# Point defects in crystals that contain selenium: calculated outward shift of the neighbours, maximum shift of a host atom and gap between filled and empty levels

For 7 point defects in crystals that contain selenium, the outward shift of the neighbours, maximum shift of a host atom and gap between filled and empty levels were calculated with rVV10 in the unnamed code. The results are given in the following table.

```
crystal        crystal structure                                            defect  mean outward shift of neighbours (Å)  max. shift of a host atom (Å)  gap between filled and empty levels (eV)
In8TeSe6S                   P3m1        In vacancy (site 4 of 8), cell of 47 atoms                                 −0.75                           2.05                                     0.000
TiSnSeS3                    P3m1  Se-on-S antisite (site 1 of 6), cell of 36 atoms                                  0.06                           0.19                                     0.019
HfIn2Se3                  P2_1/m        Se vacancy (1-fold site), cell of 47 atoms                                  0.45                           0.45                                     0.000
Li3AlGa2Se3S3                 Cm        Li vacancy (site 2 of 2), cell of 35 atoms                                  0.04                           0.11                                     0.000
Bi2SeO5                     Aem2         O vacancy (site 1 of 6), cell of 31 atoms                                 −0.32                           0.99                                     1.306
Mo4Te7Se                      Cm        Mo vacancy (site 4 of 4), cell of 23 atoms                                 −0.03                           0.41                                     0.000
Ge4TeSe2S                     Pm        Se vacancy (site 2 of 2), cell of 31 atoms                                 −0.45                           0.49                                     0.355
```

At 0.45 Å, the outward shift of the neighbours of the Se vacancy in HfIn2Se3 is the largest in this set. That of the In vacancy in In8TeSe6S, at −0.75 Å, is the smallest. As a rule, though not without exceptions, the crystals with the larger outward shift of the neighbours are those with the smaller maximum shift of a host atom. This does not hold for the Se vacancy in HfIn2Se3 and the Li vacancy in Li3AlGa2Se3S3. The outward shift of the neighbours is 0.45 Å for the Se vacancy in HfIn2Se3 and 0.04 Å for the Li vacancy in Li3AlGa2Se3S3, whereas the maximum shift of a host atom is 0.45 Å for the Se vacancy in HfIn2Se3 and 0.11 Å for the Li vacancy in Li3AlGa2Se3S3, so that the maximum shift of a host atom of the Se vacancy in HfIn2Se3 is larger.